**The shear modulus and lattice parameter a of crystals with the rock-salt structure**

The table below lists the calculated shear modulus and lattice parameter a of 11 crystals with the rock-salt structure. All values were obtained with r2SCAN in GPAW 26.7.0.

```
crystal,shear modulus (GPa),a (Å)
CsF,10.50,6.029
CuBr,14.26,5.366
PdTe,25.70,5.566
PtS,38.57,5.024
YSb,40.15,6.205
ScS,58.96,5.211
ZnO,71.17,4.268
ZrC,172.98,4.707
TiC,194.89,4.332
HfC,198.18,4.647
TaC,229.48,4.465
```

The highest shear modulus in the table belongs to TaC (229.48 GPa), the lowest to CsF (10.50 GPa). Crystals with a larger lattice parameter a tend, on the whole, to have a lower shear modulus. One departure from the rule concerns YSb and CuBr. Although YSb has the larger lattice parameter a (6.205 Å, compared with 5.366 Å), its shear modulus of 40.15 GPa is higher than the 14.26 GPa of CuBr.